Below are the band gap and lattice parameter a of 6 crystals of space group I-4 that contain phosphorus. All values come from optB88-vdW calculations run in SIESTA 5.4.2.

```
crystal,band gap (eV),a (Å)
Zn2AlPN4,3.1,4.4924
Zn2GaPN4,2.5,4.5274
ScZn2PN4,2.4,4.5296
Mg2VGaP4,0.0,5.7776
Cd2SnPbP4,0.0,6.0545
Zn2InPN4,1.4,4.6107
```

The lattice parameter a ranges from 4.4924 Å for Zn2AlPN4 to 6.0545 Å for Cd2SnPbP4. There is an inverse tendency: where the band gap is larger, the lattice parameter a is usually smaller. Replacing one element by the next heavier one in its group raises the lattice parameter a at every step: Zn2AlPN4 4.4924 Å, Zn2GaPN4 4.5274 Å, Zn2InPN4 4.6107 Å.